We calculated change in volume per atom and distance to the site's neighbours for 10 point defects in crystals that contain phosphorus. The method was PET-OMAD-S and the program was UPET. The results are collected in the table below.

```
crystal     crystal structure                      defect  change in volume (%)  mean distance to neighbours (Å)
BeSiP2                    R3m                       25% B                  −5.2                             2.04
Al3Ga4P7                  R3m                      25% Si                  −1.1                             2.29
CdP2                   Pna2_1                      25% Au                  −3.4                             2.42
CaCuP                P6_3/mmc  Cd-doped, cell of 24 atoms                   2.8                             2.46
AlGaSbP                   R3m  Zn-doped, cell of 28 atoms                  −0.5                             2.48
GaP               zinc blende                    6.25% Se                   1.0                             2.52
Al2GaAs2P                  Cm  Se-doped, cell of 36 atoms                   0.7                             2.53
AlIn3As2P2               Pmm2                    16.7% Hg                  −0.4                             2.56
Ti2SbP               P6_3/mmc                    12.5% Cd                   0.0                             2.86
Ba2Ag2BiP               P-6m2                      25% Cs                   5.2                             3.92
```

For most crystals here, the distance to the site's neighbours and the change in volume per atom change in the same direction. A larger distance to the site's neighbours usually comes with a larger change in volume per atom. AlIn3As2P2 with 16.7% Hg and Cd-doped CaCuP go against this tendency. AlIn3As2P2 with 16.7% Hg has the larger distance to the site's neighbours of the two (2.56 Å and 2.46 Å), but its change in volume per atom of −0.4 % is smaller than that of Cd-doped CaCuP, which is 2.8 %. The distance to the site's neighbours is largest for Ba2Ag2BiP with 25% Cs (3.92 Å) and smallest for BeSiP2 with 25% B (2.04 Å). A useful pair is CdP2 with 25% Au and Cd-doped CaCuP. Their distance to the site's neighbours is almost equal (2.42 Å and 2.46 Å), but the change in volume per atom is −3.4 % for CdP2 with 25% Au and 2.8 % for Cd-doped CaCuP.